### Computed change in volume per atom, distance to the site's neighbours and density of states near the Fermi level across barium-doped crystals

The table lists change in volume per atom, distance to the site's neighbours and density of states near the Fermi level for 11 barium-doped crystals. All values were calculated with PBEsol in the unnamed plane-wave code.

```
crystal      crystal structure                      defect  change in volume (%)  mean distance to neighbours (Å)  DOS within 0.4 eV of the Fermi level (states/eV per atom)
La2Mg17                   R-3m  Ba-doped, cell of 38 atoms                 1.658                             3.82                                                      0.477
K2Ag8Te3Se3               Pmm2  Ba-doped, cell of 32 atoms                -0.116                             3.88                                                      0.288
CsAgF3                  I4/mcm  Ba-doped, cell of 30 atoms                -0.524                             2.94                                                      0.282
SrCuO2                    Cmcm  Ba-doped, cell of 32 atoms                 1.857                             2.69                                                      0.172
SrYCoO4                   I4mm  Ba-doped, cell of 35 atoms                 1.306                             2.67                                                      0.277
ThWB4                     Cmmm  Ba-doped, cell of 24 atoms                 1.880                             2.94                                                      0.237
LaBC                      I4mm  Ba-doped, cell of 24 atoms                 2.276                             3.04                                                      0.421
CaAl2Ni3                P6/mmm  Ba-doped, cell of 36 atoms                 1.737                             3.22                                                      0.458
SrHfP2                    R-3m  Ba-doped, cell of 28 atoms                 1.227                             3.04                                                      0.181
La3Ag4Sn4                 Immm  Ba-doped, cell of 33 atoms                 1.254                             3.38                                                      0.332
AcN                   wurtzite  Ba-doped, cell of 36 atoms                -0.307                             2.70                                                      0.213
```

Compare the two ends. Ba-doped K2Ag8Te3Se3 shows the largest distance to the site's neighbours, 3.88 Å. Ba-doped SrYCoO4 shows the smallest distance to the site's neighbours, 2.67 Å. As a rule, a higher density of states near the Fermi level goes with a larger distance to the site's neighbours. Some crystals may not follow it.

Ba-doped SrYCoO4 goes against this. Its density of states near the Fermi level is higher than that of Ba-doped SrHfP2, 0.277 states/eV per atom against 0.181 states/eV per atom. Yet its distance to the site's neighbours is smaller: 2.67 Å against 3.04 Å. The same happens with Ba-doped CaAl2Ni3 and Ba-doped K2Ag8Te3Se3. Here Ba-doped CaAl2Ni3 has a higher density of states near the Fermi level (0.458 states/eV per atom, compared with 0.288 states/eV per atom for Ba-doped K2Ag8Te3Se3). Its distance to the site's neighbours, however, is smaller. The values are 3.22 Å for Ba-doped CaAl2Ni3 and 3.88 Å for Ba-doped K2Ag8Te3Se3. Split the table in two. The 3 crystals that contain strontium average 2.80 Å in distance to the site's neighbours, the others 3.24 Å.